This table covers 6 crystals of space group I-42d. The columns give mean nearest-neighbour distance and lattice parameter c, calculated with PBE+D4 in CP2K.

```
crystal  mean nearest-neighbour distance (Å)   c (Å)
MgSiN2                                 1.843   8.011
AlAgSe2                                2.461  10.904
InCuSe2                                2.467  11.677
InCuTe2                                2.649  12.512
InAgSe2                                2.627  11.922
InAlSb2                                2.711  12.669
```

Every crystal holds the same rank in mean nearest-neighbour distance as in lattice parameter c. The mean nearest-neighbour distance is largest for InAlSb2 (2.711 Å) and smallest for MgSiN2 (1.843 Å).